**How crystals that contain zinc compare in maximum zone-centre phonon frequency without LO shift, minimum optical phonon frequency, degree of spin polarisation near the Fermi level and formation energy**

Each of the 8 crystals that contain zinc in this table has its maximum zone-centre phonon frequency without LO shift, minimum optical phonon frequency, degree of spin polarisation near the Fermi level and formation energy from a PBEsol calculation run in the unnamed plane-wave code.

| crystal | structure | max. phonon at Γ, no LO shift (cm⁻¹) | min. optical phonon at Γ (cm⁻¹) | degree of spin polarisation (%) | formation energy (eV/atom) |
|---|---|---|---|---|---|
| Sc2Zn4FeGe2 | I4/mmm | 275.0 | 73.72 | 22 | −0.328 |
| V2Zn5Al | C222 | 295.4 | 78.49 | 12 | 0.083 |
| ZnCo | P6/mmm | 314.1 | 29.49 | 38 | 0.128 |
| V2Zn5Pt | C222 | 257.5 | 48.99 | 38 | −0.052 |
| V2Zn5In | C222 | 244.6 | 63.96 | 37 | 0.169 |
| Mn2ZnS3 | Immm | 271.9 | 84.95 | 18 | −0.473 |
| Mg2MnZnO4 | P4mm | 547.2 | 113.59 | 26 | −2.004 |
| ZnFe3 | Cu3Au type | 305.8 | 204.08 | 12 | 0.043 |

As a rule, though not without exceptions, the degree of spin polarisation near the Fermi level is lower where the minimum optical phonon frequency is higher. One pair that goes against it is Mg2MnZnO4 and V2Zn5Al. Although Mg2MnZnO4 has the higher minimum optical phonon frequency, 113.59 cm⁻¹ compared with 78.49 cm⁻¹, its degree of spin polarisation near the Fermi level of 26 % is higher than the 12 % of V2Zn5Al.